# Calculated gap between filled and empty levels and change in volume per atom of hafnium-doped crystals

In the table I have put together the gap between filled and empty levels and change in volume per atom of 6 hafnium-doped crystals. I calculated every value myself in VASP at the PBEsol level.

| crystal | crystal structure | defect | gap between filled and empty levels (eV) | change in volume (%) |
|---|---|---|---|---|
| Lu2CdS4 | spinel | Hf-doped, cell of 28 atoms | 0.0 | -1.17 |
| YAlO3 | R32 | Hf-doped, cell of 40 atoms | 0.1 | -0.98 |
| Li2TaNbO6 | R-3 | Hf-doped, cell of 40 atoms | 0.0 | 0.98 |
| TiO2 | P3_121 | Hf-doped, cell of 27 atoms | 3.5 | 2.17 |
| BaSr2Ti3O9 | P-3m1 | Hf-doped, cell of 30 atoms | 1.9 | 2.46 |
| GeSnO4 | Cmmm | Hf-doped, cell of 24 atoms | 1.3 | 3.67 |

In general I found that a larger change in volume per atom goes together with a larger gap between filled and empty levels, but not in every case. For Hf-doped GeSnO4 and Hf-doped TiO2, the relation is reversed. The change in volume per atom of Hf-doped GeSnO4 is larger (3.67 % against 2.17 %), but its gap between filled and empty levels is smaller (1.3 eV against 3.5 eV).